**Data for films that contain selenium: calculated band gap, surface energy and electron affinity**

The table below lists the band gap, surface energy and electron affinity of 8 films that contain selenium. All values were calculated with PBEsol in the unnamed code.

```
crystal             crystal structure    film  band gap (eV)  surface energy (J/m²)  electron affinity (eV)
Zn5TeSe4(100)                   I-4m2   4.1 Å            2.0                   0.32                   3.349
SrAlGaSe4(101)                 P4/nbm  12.0 Å            1.8                   0.62                   3.924
Cd5TeSeS3(11-20)                  R3m   6.4 Å            1.6                   0.36                   4.074
GeBi2Te2Se2(10-11)               R-3m   3.6 Å            0.3                   0.39                   4.186
GaCuSe2(110)                    I-42d  17.7 Å            0.7                   0.43                   4.346
Bi2Se3(100)                      Pnma  11.7 Å            0.9                   0.15                   4.350
Ag2HgGeSe4(100)                 I-42m   8.8 Å            0.5                   0.43                   5.062
HfTiSe4(010)                       Pc  19.4 Å            0.3                   0.97                   5.437
```

Broadly, the band gap moves against the electron affinity: a larger electron affinity mostly goes with a smaller band gap. Compare Bi2Se3(100) with GeBi2Te2Se2(10-11): the electron affinity of Bi2Se3(100) is larger (4.350 eV against 4.186 eV), while its band gap is larger (0.9 eV against 0.3 eV). This runs against the tendency.